**Survey of crystals that contain scandium with respect to Debye temperature, entropy at 298 K and elastic constant C12**

Calculations with PET-OMAD-S in UPET 0.3.1 were carried out for 9 crystals that contain scandium. The table gives the resulting Debye temperature, entropy at 298 K and elastic constant C12.

\begin{tabular}{lrrrr}
\hline
crystal & structure & elastic Debye temperature (K) & entropy at 298 K (J/(K·mol of atoms)) & C12 (GPa) \\
\hline
ScAl2N3 & P3m1 & 693 & 12.72 & 112.9 \\
ScAgSn & half-Heusler & 267 & 36.62 & 65.0 \\
MgScAg2 & Heusler & 272 & 38.32 & 66.0 \\
ScSe & rock salt & 349 & 32.61 & 28.8 \\
Sc2AlN3 & I4/mmm & 941 & 15.32 & 62.0 \\
ScNiBi & half-Heusler & 313 & 33.96 & 51.4 \\
ScB3N4 & P-43m & 1019 & 8.61 & 188.0 \\
Sc3InO & Pm-3m & 438 & 26.76 & 62.9 \\
Sc3AlC & Pm-3m & 631 & 23.71 & 37.0 \\
\hline
\end{tabular}

Across the table, the Debye temperature tends to decrease as the entropy at 298 K increases, though not in every case. Not every pair follows the trend, however. MgScAg2 has a higher entropy at 298 K than ScAgSn, with 38.32 J/(K·mol of atoms) compared with 36.62 J/(K·mol of atoms), but its Debye temperature of 272 K is higher than the 267 K of ScAgSn. The mean Debye temperature is 884 K for the 3 crystals that contain nitrogen and 378 K for all other crystals in the table.